Values for mean nearest-neighbour distance and density of 15 crystals of space group I4mm come from r2SCAN calculations run in the unnamed plane-wave code. Mean atomic masses are from the formulas, not from the runs.

```
crystal         mean nearest-neighbour distance (Å)  density (g/cm³)  mean atomic mass (u)
K2Na2IClO                                    2.5130             2.52                    43
KNa3Ga6                                      2.7794             3.61                    53
SrMg2ZnIn                                    2.9027             4.04                    63
Ti2VC2N                                      2.0980             5.38                    31
Al6CuIrMo                                    2.5201             5.57                    57
SrTaZnO4                                     2.0010             6.74                    57
SrRhGe3                                      2.6126             6.74                    82
HfTiSn2O6                                    1.9931             6.79                    56
La4SnPb3O4                                   2.6544             7.82                   113
SrPb3O4                                      2.3214             7.84                    97
BaNb2Al2Pb3O12                               2.0936             7.97                    60
SrGa3Pt                                      2.6674             7.98                    98
LaPd2AsP                                     2.5789             8.15                    92
BaTa2Al2Pb3O12                               2.0960             9.16                    68
TaNbMoC3                                     2.1902            10.28                    68
```

- The density ranges from 2.52 g/cm³ for K2Na2IClO to 10.28 g/cm³ for TaNbMoC3.
- Where the density is higher, the mean atomic mass is mostly higher as well.
- An exception: TaNbMoC3 has a higher density than La4SnPb3O4 (10.28 g/cm³, 7.82 g/cm³), and still its mean atomic mass is lower (68 u, 113 u).
- Density is mean atomic mass over volume per atom. The volume per atom is 24.1 Å³ for La4SnPb3O4 and 10.9 Å³ for TaNbMoC3, and that difference is large enough to make La4SnPb3O4 less dense despite its heavier atoms.
- For the 3 entries that contain tantalum, the density averages 8.73 g/cm³. The remaining ones average 6.20 g/cm³.